# Computed change in volume per atom, distance to the site's neighbours and substitution energy across point defects in crystals that contain sulfur

For 13 point defects in crystals that contain sulfur, we calculated the change in volume per atom, distance to the site's neighbours and substitution energy with PET-MAD-S 1.6+D3(BJ) as implemented in UPET 0.3.1.

```
crystal      crystal structure                                                                defect  change in volume (%)  mean distance to neighbours (Å)  substitution energy (eV)
Mg3Zn3SeS5                P3m1                                            Li-doped, cell of 36 atoms                   0.0                             2.43                      0.26
Cd6SeS5                     Cm                                            In-doped, cell of 36 atoms                   0.0                             2.54                      0.11
Sn4SeS7                     Cm                                            Br-doped, cell of 24 atoms                   1.4                             2.84                     -0.31
WS2                   P6_3/mmc    As-doped, +3% biaxial strain in the (0001) plane, cell of 24 atoms                   0.5                             2.55                      1.67
Zr2Sn2Se5S3                 Cm                                            Br-doped, cell of 24 atoms                   0.5                             2.88                     -0.66
SnS2                 CdI2 type  Cl-doped, +1.6% biaxial strain in the (0001) plane, cell of 27 atoms                   0.1                             2.77                     -0.94
Mo4Se5S3                  P3m1                                            Sb-doped, cell of 36 atoms                   2.4                             2.76                      1.91
Mo4Se7S                   P3m1                                            Cl-doped, cell of 36 atoms                  -0.7                             2.50                     -0.03
Mg2SO                   P4/mmm    N-doped, +0.5% biaxial strain in the (001) plane, cell of 32 atoms                  -1.6                             2.15                      1.88
NbS3                       P-1                                            Ta-doped, cell of 32 atoms                  -0.1                             2.54                      0.13
TiS2                 CdI2 type                                            Sb-doped, cell of 27 atoms                   0.3                             2.84                      2.34
HfSnS4                    P3m1                                            Sc-doped, cell of 24 atoms                  -1.0                             2.56                      0.55
Al2CS                      R3m                                             N-doped, cell of 28 atoms                  -1.2                             1.99                     -2.32
```

The distance to the site's neighbours mostly increases with the change in volume per atom, so a larger change in volume per atom usually means a larger distance to the site's neighbours. The tendency does not hold for Li-doped Mg3Zn3SeS5 and Sc-doped HfSnS4. Although Li-doped Mg3Zn3SeS5 has a larger change in volume per atom, 0.0 % compared with -1.0 %, its distance to the site's neighbours of 2.43 Å is smaller than the 2.56 Å of Sc-doped HfSnS4. As-doped WS2 and Cl-doped SnS2 likewise run against the tendency. With 0.5 %, As-doped WS2 has a larger change in volume per atom than Cl-doped SnS2, which has 0.1 %. Nevertheless, the distance to the site's neighbours of As-doped WS2 is smaller: 2.55 Å versus 2.77 Å. For the 4 crystals that contain tin, the mean distance to the site's neighbours is 2.76 Å. The remaining crystals average 2.48 Å. Of all crystals listed, Br-doped Zr2Sn2Se5S3 has the largest distance to the site's neighbours (2.88 Å), while N-doped Al2CS has the smallest distance to the site's neighbours (1.99 Å).

Each defect is neutral. The reported energies correspond to exchange of atoms with the pure elements.